## Calculated values of density, volume per atom and band gap for crystals that contain strontium

The table lists the density, volume per atom and band gap of 11 crystals that contain strontium, which we calculate with PBE+D4 in CP2K. We take the mean atomic mass from the formula, not from the calculations.

```
crystal	structure	mean atomic mass (u)	density (g/cm³)	volume per atom (Å³)	band gap (eV)
Na4SrTe2F2	P4/mmm	52.5	2.80	31.13	0.565
SrH2	fluorite	29.9	3.05	16.28	0.779
BaSr	CsCl type	112.5	3.12	59.86	0.000
Ba2SrCl6	P-62m	63.9	3.76	28.22	4.516
Sr2HN	R-3m	47.6	4.04	19.56	1.788
SrO	P6_3/mmc	51.8	4.14	20.80	2.665
SrO	NiAs type	51.8	4.97	17.32	3.025
SrZnNF	P4/nmm	46.5	5.35	14.43	1.274
SrZnSbF	P4/nmm	73.4	5.58	21.85	0.000
SrCd2As2	P-3m1	92.5	5.97	25.74	0.181
SrAg4SbAs	R3m	102.3	7.79	21.79	0.000
```

Sorting the rows by mean atomic mass shows that the volume per atom mostly grows along with it, so a higher mean atomic mass tends to mean a larger volume per atom. SrAg4SbAs and Na4SrTe2F2 go against this tendency. The mean atomic mass of SrAg4SbAs is higher (102.3 u against 52.5 u), yet its volume per atom is smaller (21.79 Å³ against 31.13 Å³). Of all entries, BaSr shows the largest volume per atom (59.86 Å³) and SrZnNF the smallest volume per atom (14.43 Å³).